# The transverse speed of sound, maximum zone-centre phonon frequency without LO shift, formation energy and bulk modulus of crystals that contain titanium from calculation

Collected below are the transverse speed of sound, maximum zone-centre phonon frequency without LO shift, formation energy and bulk modulus of 10 crystals that contain titanium, obtained from PET-OMAD-S calculations carried out with UPET 0.3.1.

```
crystal             transverse speed of sound (km/s)  max. phonon at Γ, no LO shift (cm⁻¹)  formation energy (eV/atom)  bulk modulus (GPa)
Ti4NbN5 (Immm)                                  4.94                                   601                     -1.8066               273.8
Ti2Nb2CN3 (P4mm)                                4.82                                   631                     -1.4132               278.9
Zr2TiNbSi8 (Amm2)                               4.34                                   450                     -0.6803               135.9
ZrTi2WN2 (Amm2)                                 3.82                                   680                     -1.1835               222.1
Hf4Ti3N7 (C2/m)                                 3.78                                   641                     -1.9309               258.3
Ti2TaRu3 (Cmmm)                                 2.88                                   310                     -0.6150               222.5
Ti4Sb2AsP (P2/m)                                2.85                                   415                     -0.7769               109.6
TiAlAg2 (P4mm)                                  2.40                                   306                     -0.1651               111.9
LiTiAg2 (Heusler)                               1.97                                   369                      0.0240                86.9
TiCu2HgTe4 (I-42m)                              1.15                                   285                     -0.1797                53.2
```

The table shows a general tendency for the transverse speed of sound to rise with the bulk modulus, even if individual crystals depart from it. The tendency is not without exceptions. Thus Hf4Ti3N7 has a higher bulk modulus than Zr2TiNbSi8 (258.3 GPa against 135.9 GPa), yet its transverse speed of sound is lower: 3.78 km/s compared with 4.34 km/s. Of the crystals listed, 4 contain nitrogen. Their mean bulk modulus is 258.3 GPa, against 120.0 GPa for the remainder. The bulk modulus ranges from 53.2 GPa for TiCu2HgTe4 to 278.9 GPa for Ti2Nb2CN3.

Some of the crystals considered here exist only on paper. The calculations say nothing about whether each can be made.